**Point defects in crystals that contain tantalum and their calculated distance to the site's neighbours, density of states near the Fermi level and substitution energy**

For 11 point defects in crystals that contain tantalum the table gives distance to the site's neighbours, density of states near the Fermi level and substitution energy. The numbers were calculated with r2SCAN, run in VASP.

```
crystal     crystal structure                      defect  mean distance to neighbours (Å)  DOS within 0.4 eV of the Fermi level (states/eV per atom)  substitution energy (eV)
TaC                 rock salt  Zr-doped, cell of 54 atoms                            2.283                                                        0.3                    -0.904
TaWMoP3                  P3m1  Zr-doped, cell of 24 atoms                            2.584                                                        0.4                    -0.739
TaW3Si8                P4/mmm  Mo-doped, cell of 24 atoms                            2.634                                                        0.2                    -0.400
TaB2                   P6/mmm  Nb-doped, cell of 24 atoms                            2.440                                                        0.3                    -0.333
Ti3TaSi4                 Pmmm  Sc-doped, cell of 32 atoms                            2.860                                                        0.6                     0.385
TaAl3                    Cmmm   W-doped, cell of 36 atoms                            2.811                                                        0.4                     0.645
TaRu3              Cu3Au type  Mo-doped, cell of 32 atoms                            2.707                                                        1.0                     0.775
Ta                        bcc  Sc-doped, cell of 32 atoms                            2.929                                                        1.3                     0.994
HfTa2Nb3N6               Amm2  Pb-doped, cell of 24 atoms                            2.452                                                        0.3                     6.053
TaW2MoN4                P-3m1  Bi-doped, cell of 32 atoms                            2.501                                                        0.4                     6.446
TaNbCN                   R-3m  Bi-doped, cell of 32 atoms                            2.365                                                        0.3                     6.964
```

The distance to the site's neighbours spans from Zr-doped TaC, at 2.283 Å, to Sc-doped Ta, at 2.929 Å. Crystals with a larger distance to the site's neighbours tend to have a higher density of states near the Fermi level as well, though not in every case.

Take Mo-doped TaW3Si8 and Zr-doped TaC: the distance to the site's neighbours is larger for Mo-doped TaW3Si8 (2.634 Å against 2.283 Å), but the density of states near the Fermi level is lower (0.2 states/eV per atom against 0.3 states/eV per atom). For the 3 crystals that contain nitrogen, the mean distance to the site's neighbours comes to 2.439 Å. The others average 2.656 Å. The defects are neutral, and their energies refer to atoms exchanged with the pure elements.